Crystals of space group P-43m: volume per atom and density

The volume per atom and density of 10 crystals of space group P-43m were calculated with RPBE, using Quantum ESPRESSO 7.5, and are collected in the table. The mean atomic mass needs no calculation beyond the formula itself.

| crystal | volume per atom (Å³) | density (g/cm³) | mean atomic mass (u) |
|---|---|---|---|
| CdPtPb | 25.4 | 11.237 | 171.6 |
| Ta4Ge3C | 21.9 | 9.051 | 119.2 |
| In4PN3 | 18.6 | 5.925 | 66.5 |
| Ge3Sn4C | 26.8 | 5.463 | 88.1 |
| Ga4PN3 | 14.1 | 5.173 | 44.0 |
| Si4Ge3C | 18.7 | 3.791 | 42.8 |
| Si5Ge3 | 21.9 | 3.402 | 44.8 |
| Y2Mg3As4 | 30.2 | 3.367 | 61.2 |
| B4PN3 | 7.5 | 3.236 | 14.5 |
| Al4PN3 | 13.0 | 2.883 | 22.6 |

At 11.237 g/cm³, the density of CdPtPb is the highest in the table. That of Al4PN3, 2.883 g/cm³, is the lowest. There is a general tendency for the mean atomic mass to increase with the density. The tendency does not hold for Ga4PN3 and Y2Mg3As4. Although Ga4PN3 has the higher density of the two (5.173 g/cm³, 3.367 g/cm³), its mean atomic mass of 44.0 u is lower than the 61.2 u of Y2Mg3As4. Y2Mg3As4 has heavier atoms than Ga4PN3, yet it is less dense. The reason is the volume per atom, which is 30.2 Å³ for Y2Mg3As4 and only 14.1 Å³ for Ga4PN3.